The table below lists the magnetocrystalline anisotropy per volume and formation energy of 14 crystals that contain nickel. All values were calculated with PBEsol in GPAW.

| crystal | structure | magnetic anisotropy per volume, positive for an easy axis (MJ/m³) | formation energy (eV/atom) |
|---|---|---|---|
| FeNiSb | P-62m | -1.74 | 0.0922 |
| Co2NiRh | Pmm2 | -0.18 | 0.0362 |
| Ni5Cu3 | R-3m | 0.04 | 0.0282 |
| CoNi | P4/mmm | 1.18 | 0.0038 |
| Fe2CoNi | I4/mmm | 0.89 | 0.0028 |
| Co3Ni2 | P-3m1 | 0.28 | 0.0023 |
| CoNi2 | CdI2 type | 1.54 | -0.0025 |
| CrNi5 | Cmmm | 0.19 | -0.0073 |
| Fe2CoNi4Pd | P4/mmm | 0.35 | -0.0433 |
| FeNi2Pd | P4/mmm | 0.28 | -0.0521 |
| Ni3Pt | Cu3Au type | 0.00 | -0.0575 |
| MnNi3 | Cu3Au type | 0.00 | -0.0826 |
| MnNi6Sn | P4/mmm | 0.32 | -0.1385 |
| FeNiAs | P-62m | -0.69 | -0.1722 |

No clear relation between magnetocrystalline anisotropy per volume and formation energy could be seen in this table.